### Computed maximum shift of a host atom, defect formation energy and outward shift of the neighbours for tungsten vacancies

We calculated the maximum shift of a host atom, defect formation energy and outward shift of the neighbours of 10 tungsten vacancies with PET-OMat-S in UPET. The results are collected in the table.

```
crystal    crystal structure                                                                defect  max. shift of a host atom (Å)  defect formation energy (eV)  mean outward shift of neighbours (Å)
W                        bcc                                           W vacancy, cell of 31 atoms                            0.0                         3.277                                -0.025
Pt2W                    Immm                                           W vacancy, cell of 26 atoms                            0.1                         1.208                                -0.003
ZrW2                I4_1/amd  W vacancy, −2.4% biaxial strain in the (001) plane, cell of 23 atoms                            0.1                         3.289                                -0.036
W3MoSi8                 P2/m                             W vacancy (site 1 of 2), cell of 23 atoms                            0.1                         3.581                                -0.048
HfNbW2C3                 R3m                             W vacancy (6-fold site), cell of 27 atoms                            0.1                         2.889                                 0.015
Hf2Nb3WN6               P3m1                                           W vacancy, cell of 47 atoms                            0.1                        -0.995                                 0.081
WMo2Si6                 C222                                           W vacancy, cell of 35 atoms                            0.1                         2.446                                -0.074
W2B                   I4/mcm    W vacancy, −2% biaxial strain in the (001) plane, cell of 23 atoms                            0.1                         2.069                                -0.023
WSiGe                   I4mm                                           W vacancy, cell of 26 atoms                            0.1                         2.399                                -0.008
W2Si3Ge                 Amm2                   W vacancy (next to 2 Ge and 8 Si), cell of 35 atoms                            0.1                         3.041                                -0.040
```

As a tendency, the outward shift of the neighbours is smaller for the crystals with a higher defect formation energy. The W vacancy in W does not follow this tendency: its defect formation energy is higher than that of the W vacancy in WMo2Si6 (3.277 eV compared with 2.446 eV), yet its outward shift of the neighbours is larger (-0.025 Å compared with -0.074 Å). Of the crystals listed, the W vacancy in Hf2Nb3WN6 has the largest outward shift of the neighbours (0.081 Å) and the W vacancy in WMo2Si6 the smallest (-0.074 Å).